Calculation of band gaps for crystals that contain chlorine

Below, 9 crystals that contain chlorine are listed together with their band gaps, which were obtained from HSE03 calculations in VASP. The structures used here had been relaxed beforehand with PBE+D3(BJ). It should be kept in mind that the mean atomic mass is given by the formula alone.

```
crystal     structure  mean atomic mass (u)  band gap (eV)
LuYCl6             C2                    60           5.81
NiICl             R3m                    74           1.76
LaTaCl8            P2                    60           2.95
ZrTi3N4Cl4       Cmm2                    36           1.61
Hf2BrN2Cl         R3m                    83           2.78
NbBiCl8          C2/m                    59           0.92
SnCl4            P2/c                    52           3.32
YCl3             C2/m                    49           5.71
TaSbCl8            P2                    59           2.59
```

The band gap ranges from 0.92 eV for NbBiCl8 to 5.81 eV for LuYCl6. No clear relation between the mean atomic mass and the band gap is seen in this table.